We report the mean nearest-neighbour distance and surface energy of 10 films with (110) faces that contain silicon. Each value was calculated with PET-OMat-S, as implemented in UPET.

```
crystal	crystal structure	film	mean nearest-neighbour distance (Å)	surface energy (J/m²)
NiPdSi(110)	half-Heusler	9.8 Å	2.3560	1.31
Ti2ZnSi(110)	Pmmm	6.8 Å	2.6998	1.56
CoRuSi2(110)	P4/mmm	8.2 Å	2.3864	1.10
NiPtSi(110)	half-Heusler	3.9 Å	2.3647	1.54
TiSi2(110)	Fddd	6.2 Å	2.4033	1.94
Fe2Co5Ni2Si(110)	P4/mmm	3.5 Å	2.3143	2.18
TiPdSi(110)	half-Heusler	8.2 Å	2.4854	1.89
NiSi(110)	P4/mmm	9.2 Å	2.4212	1.02
Lu2Si2O7(110)	C2/m	10.7 Å	1.7367	0.97
HfCoSi(110)	half-Heusler	8.2 Å	2.3820	1.59
```

The mean nearest-neighbour distance and the surface energy show no clear relation in this set. Although their mean nearest-neighbour distance is almost equal, at 2.3864 Å for CoRuSi2(110) and 2.4033 Å for TiSi2(110), the two differ clearly in surface energy: 1.10 J/m² against 1.94 J/m². Separating the 3 crystals that contain titanium from the rest gives a mean surface energy of 1.80 J/m² for this group and 1.39 J/m² for the remainder. Values of the surface energy lie between 0.97 J/m², for Lu2Si2O7(110), and 2.18 J/m², for Fe2Co5Ni2Si(110).